Here we collect calculated values of the change in volume per atom, maximum gap near the Fermi level and distance to the site's neighbours for 13 point defects in crystals that contain gallium. Every value comes from PBE calculations run in VASP.

```
crystal     crystal structure                      defect  change in volume (%)  max. gap near the Fermi level (eV)  mean distance to neighbours (Å)
GaInO3                    R32                      25% Ge                 1.806                                0.93                           2.0023
AlGa3As3P                Amm2                    16.7% Cd                 2.549                                0.23                           2.5713
ScGaO3                    R3c                     16.7% N                 2.963                                1.93                           2.1560
GaIn3O6                    R3  Ti-doped, cell of 40 atoms                 1.241                                1.28                           2.0223
Sc3GaN4                  R-3m  Co-doped, cell of 32 atoms                −1.502                                0.58                           2.1196
Al2GaN3                P6_3mc                     4.17% O                 0.809                                2.34                           1.9976
AlGa2N3                  P3m1                      25% Sn                 4.231                                0.60                           2.2045
Ga3InN4                  P3m1  Si-doped, cell of 32 atoms                −0.441                                0.35                           1.8255
AlGa5As5P                P3m1                    6.67% Te                 2.343                                0.38                           2.7200
Al5GaAs6                 Pmm2                      20% Mg                 2.614                                1.02                           2.6298
GaN                  wurtzite  In-doped, cell of 36 atoms                 1.782                                1.52                           2.1327
Al2Ga2SnO8               C2/m                     6.25% P                 7.656                                0.81                           2.3432
Sc3AlGa2N6               P3m1  Zn-doped, cell of 36 atoms                 0.249                                2.26                           2.0765
```

As a general trend, a crystal with a larger change in volume per atom tends to have a larger distance to the site's neighbours too. Compare AlGa2N3 with 25% Sn with AlGa5As5P with 6.67% Te. The change in volume per atom is 4.231 % for AlGa2N3 with 25% Sn and 2.343 % for AlGa5As5P with 6.67% Te, so AlGa2N3 with 25% Sn has the larger change in volume per atom, but its distance to the site's neighbours is smaller: 2.2045 Å against 2.7200 Å.

The tendency fails too for GaInO3 with 25% Ge relative to Co-doped Sc3GaN4. The change in volume per atom of GaInO3 with 25% Ge is larger (1.806 % and −1.502 % respectively), but its distance to the site's neighbours is smaller (2.0023 Å and 2.1196 Å respectively). If we separate out the 3 crystals that contain arsenic, their mean distance to the site's neighbours comes to 2.6404 Å, compared with 2.0880 Å for the rest.